For 7 crystals of space group C2/m, the effective electron mass, volume per atom and formation energy were obtained from BLYP calculations carried out in SIESTA, and the results are compiled below.

| crystal | electron mass (mₑ) | volume per atom (Å³) | formation energy (eV/atom) |
|---|---|---|---|
| Li2AgH3 | 0.18 | 9.44 | -0.2270 |
| Li2AgBr3 | 0.33 | 23.94 | -1.4053 |
| Li2AgCl3 | 0.46 | 20.09 | -1.6266 |
| Sc4AlInN6 | 0.52 | 11.72 | -1.5840 |
| Y2C3N6 | 0.80 | 13.51 | -0.9955 |
| Sc2C3N6 | 0.88 | 11.59 | -0.8483 |
| V2CdO6 | 3.52 | 15.14 | -2.3306 |

- A broad inverse correlation between volume per atom and formation energy is observed, with a larger volume per atom mostly going together with a lower formation energy.
- An exception is provided by Li2AgBr3 and V2CdO6: Li2AgBr3 has the larger volume per atom (23.94 Å³ against 15.14 Å³), yet its formation energy is higher (-1.4053 eV/atom against -2.3306 eV/atom).
- When the crystals are divided according to whether they contain nitrogen, mean volumes per atom of 12.27 Å³ (for the 3 that do) and 17.15 Å³ (for the others) are obtained.
- The volumes per atom range from 9.44 Å³ for Li2AgH3 to 23.94 Å³ for Li2AgBr3.